The table listed the band gap and electron affinity of 10 films with (11-20) faces, calculated with r2SCAN in VASP. The geometries used here came from an earlier relaxation with PBE.

```
crystal,crystal structure,film,band gap (eV),electron affinity (eV)
Si3Sn(11-20),P3m1,"10.1 Å, H-capped",1.3,3.36
Sr2H3I(11-20),P-3m1,4.2 Å,3.6,1.24
ZnCdSeS(11-20),P3m1,4.1 Å,2.9,3.45
K2HCl(11-20),R-3m,8.6 Å,3.6,0.59
PbSbAsO6(11-20),P312,10.4 Å,2.9,4.66
Al2AsP(11-20),P3m1,11.9 Å,2.0,3.80
Al2In2SbP3(11-20),–,"8 Å, Sb at the surface",1.6,3.78
Al2InSb2As(11-20),P3m1,6.6 Å,0.4,4.72
Ge2SnTeSe2(11-20),P3m1,8.3 Å,1.0,4.06
BN(11-20),wurtzite,11.5 Å,4.6,2.38
```

BN(11-20) showed the largest band gap in the table (4.6 eV), while the smallest band gap, 0.4 eV, was found for Al2InSb2As(11-20). The crystals with the larger electron affinity generally had the smaller band gap. The tendency did not hold for PbSbAsO6(11-20) and Si3Sn(11-20). With a larger electron affinity (4.66 eV against 3.36 eV), PbSbAsO6(11-20) nevertheless had the larger band gap of the two (2.9 eV against 1.3 eV). PbSbAsO6(11-20) and Al2InSb2As(11-20) had nearly the same electron affinity, 4.66 eV and 4.72 eV, but clearly different values of band gap, 2.9 eV and 0.4 eV.